Net spin moment per atom, density and mean nearest-neighbour distance of crystals of three elements

For each of 10 crystals of three elements, the following table gives the net spin moment per atom, density and mean nearest-neighbour distance as calculated with PBEsol in VASP.

\begin{tabular}{lrrr}
\hline
crystal & net moment per atom (μB) & density (g/cm³) & mean nearest-neighbour distance (Å) \\
\hline
Fe2Ni5Pd (Pmmm) & 1.17 & 9.472 & 2.4730 \\
Co8As3P (Pm) & 0.10 & 9.039 & 2.2449 \\
MnFe4Co (Pm) & 1.94 & 8.627 & 2.4068 \\
Er2ZnSi (P4/mmm) & 1.26 & 8.559 & 2.9842 \\
VCo3N (Pm-3m) & 0.89 & 7.927 & 2.0031 \\
TaFeO4 (I-4m2) & 0.00 & 6.823 & 1.9677 \\
MnMoB4 (Pmmm) & 0.00 & 6.627 & 1.9158 \\
V4CrN5 (I4/m) & 0.06 & 6.400 & 2.0109 \\
Mn2Cd2O7 (Fd-3m) & 0.36 & 6.351 & 1.9220 \\
EuIn2Ge2 (P4mm) & 1.38 & 6.239 & 2.8377 \\
\hline
\end{tabular}

In most cases, a larger net spin moment per atom goes together with a larger mean nearest-neighbour distance. Compared with Er2ZnSi, MnFe4Co has a larger net spin moment per atom (1.94 μB vs. 1.26 μB) and still a smaller mean nearest-neighbour distance (2.4068 Å vs. 2.9842 Å), contrary to the trend. Likewise, VCo3N shows the larger net spin moment per atom when compared with Co8As3P (0.89 μB and 0.10 μB, respectively), but its mean nearest-neighbour distance is smaller (2.0031 Å against 2.2449 Å). Of all entries, MnMoB4 has the smallest mean nearest-neighbour distance at 1.9158 Å, whereas Er2ZnSi reaches 2.9842 Å, the largest mean nearest-neighbour distance listed.